Crystals of space group I-42d: bulk modulus, lattice parameter a, elastic constant C44 and minimum direct gap from calculation

For each of 11 crystals of space group I-42d, the following table gives the bulk modulus, lattice parameter a, elastic constant C44 and minimum direct gap as calculated with PBE in VASP.

| crystal | bulk modulus (GPa) | a (Å) | C44 (GPa) | minimum direct gap (eV) |
|---|---|---|---|---|
| GeSiC2 | 191.6 | 4.49 | 211.24 | 1.5 |
| ZnBeS2 | 80.3 | 5.19 | 60.54 | 3.2 |
| LiBS2 | 70.5 | 5.37 | 58.63 | 2.5 |
| CdZnS2 | 61.1 | 5.71 | 34.11 | 1.4 |
| LiInS2 | 37.1 | 5.74 | 25.71 | 2.2 |
| SiSe2 | 19.4 | 5.98 | 22.15 | 2.5 |
| LiInSe2 | 30.7 | 6.04 | 20.60 | 1.6 |
| GeSe2 | 15.0 | 6.06 | 15.60 | 1.7 |
| HfSe2 | 7.0 | 6.27 | 6.20 | 2.3 |
| ZnCdTe2 | 39.6 | 6.41 | 23.44 | 0.8 |
| LiInTe2 | 23.6 | 6.52 | 15.17 | 1.4 |

There is a general tendency for the bulk modulus to be higher where the elastic constant C44 is higher. An exception is LiInS2: its elastic constant C44 (25.71 GPa) is higher than that of ZnCdTe2 (23.44 GPa), yet its bulk modulus, 37.1 GPa, is lower than that of ZnCdTe2 (39.6 GPa). The lowest bulk modulus is found for HfSe2 (7.0 GPa), the highest bulk modulus for GeSiC2 (191.6 GPa). On average, crystals that contain selenium (4 of them) show a bulk modulus of 18.0 GPa, and the others one of 72.0 GPa. Each step down the group in LiInS2 37.1 GPa, LiInSe2 30.7 GPa, LiInTe2 23.6 GPa is accompanied by a decrease in the bulk modulus.